We worked through 14 point defects in crystals that contain lithium in VASP 6.6.1, computing the maximum atomic spin moment and gap between filled and empty levels of each with r2SCAN, and the results went into the table below. The geometries came from an earlier relaxation with PBE.

| crystal | crystal structure | defect | max. spin moment of an atom (μB) | gap between filled and empty levels (eV) |
|---|---|---|---|---|
| LiInO2 | I4_1/amd | Hg-doped, cell of 32 atoms | 0.2 | 0.14 |
| LiAsO3 | R-3 | 25% Sn | 0.2 | 0.00 |
| LiH2N | I-4 | Li vacancy (4-fold site), cell of 31 atoms | 0.2 | 0.00 |
| CsLiH4SO5 | Cm | H vacancy (site 2 of 3), cell of 23 atoms | 0.2 | 0.49 |
| Na3LiI4 | P-43m | Cu interstitial, cell of 33 atoms | 0.2 | 0.53 |
| KLiTe | P4/nmm | As-doped, −1% biaxial strain in the (001) plane, cell of 24 atoms | 0.3 | 0.00 |
| Li2NbBiO6 | R-3 | 16.7% P | 0.3 | 1.09 |
| LiIO3 | P6_3 | I vacancy, cell of 29 atoms | 0.4 | 1.73 |
| Li5TaO5 | C2/m | 20% F | 0.4 | 0.00 |
| Li2Si2O5 | Ccc2 | B-doped, cell of 36 atoms | 0.6 | 0.76 |
| Li2TaNbO6 | R3 | Nb vacancy, cell of 39 atoms | 0.9 | 0.00 |
| LiRuF6 | R-3 | Ir-doped, cell of 32 atoms | 2.2 | 0.00 |
| LiCrO2 | C2/m | O vacancy, cell of 31 atoms | 3.1 | 1.92 |
| LiNbMnO4 | P4_322 | Li-on-Mn antisite, cell of 28 atoms | 4.5 | 0.07 |

Put side by side, maximum atomic spin moment and gap between filled and empty levels showed no clear relation for these crystals.